Calculated surface energy, work function and mean nearest-neighbour distance across films with (111) faces

Here we have 9 films with (111) faces. Their surface energy, work function and mean nearest-neighbour distance were computed with r2SCAN, using the unnamed plane-wave code.

| crystal | crystal structure | film | surface energy (J/m²) | work function (eV) | mean nearest-neighbour distance (Å) |
|---|---|---|---|---|---|
| TaCo3(111) | Cu3Au type | 4.1 Å | 2.98 | 4.8 | 2.42 |
| V(111) | bcc | 7.7 Å | 2.94 | 3.7 | 2.38 |
| Cu3Au(111) | Cu3Au type | 6.4 Å | 1.35 | 5.0 | 2.58 |
| Ti3Au(111) | Cu3Au type | 9.3 Å | 1.97 | 4.3 | 2.83 |
| HfRh3(111) | Cu3Au type | 6.7 Å | 2.36 | 4.7 | 2.71 |
| La3In(111) | Cu3Au type | 14.7 Å | 0.79 | 3.0 | 3.44 |
| Ac3La(111) | Cu3Au type | 6.3 Å | 0.60 | 3.1 | 3.66 |
| LaPd3(111) | Cu3Au type | 4.9 Å | 1.12 | 3.3 | 2.83 |
| Th3Na(111) | Cu3Au type | 14.3 Å | 0.84 | 3.5 | 3.44 |

At one end of the work function range we find Cu3Au(111) with 5.0 eV, and at the other end La3In(111) with 3.0 eV. There is a clear tendency in the table for a larger work function to come with a higher surface energy. The tendency does not hold for Cu3Au(111) and V(111). The work function is 5.0 eV for Cu3Au(111) and 3.7 eV for V(111), while the surface energy is 1.35 J/m² and 2.94 J/m² respectively, so the surface energy of Cu3Au(111) is lower. A mean work function of 3.1 eV holds for the 3 crystals that contain lanthanum, while the rest average 4.3 eV.